Calculated minimum direct gaps for crystals of space group R-3m

The table below lists minimum direct gaps for 9 crystals of space group R-3m, calculated with HSE06@PBE in GPAW. Before these calculations, the structures were relaxed with PBE+D3(BJ), which is not the method used here. Unlike the other columns, the mean atomic mass was not calculated but derived from the formula.

| crystal | minimum direct gap (eV) | mean atomic mass (u) |
|---|---|---|
| CaCl2 | 6.870 | 36.99 |
| CdPtH6 | 4.301 | 39.19 |
| Ta2Mo2O11 | 4.365 | 48.65 |
| LiICl2 | 3.046 | 51.19 |
| CdPtBr6 | 2.092 | 98.36 |
| Bi2S3 | 1.050 | 102.83 |
| Cd2I3Cl | 2.719 | 106.83 |
| Bi2Se2S | 0.498 | 121.59 |
| PbI2 | 2.824 | 153.67 |

The largest minimum direct gap in the table is that of CaCl2, at 6.870 eV, and the smallest is that of Bi2Se2S, at 0.498 eV. As a tendency, the crystals whose mean atomic mass is higher show a smaller minimum direct gap.

Compared with Bi2S3, PbI2 has a higher mean atomic mass, 153.67 u against 102.83 u. Its minimum direct gap, however, is larger: 2.824 eV against 1.050 eV. The mean minimum direct gap is 4.212 eV among the 3 crystals that contain chlorine and 2.522 eV among the remainder.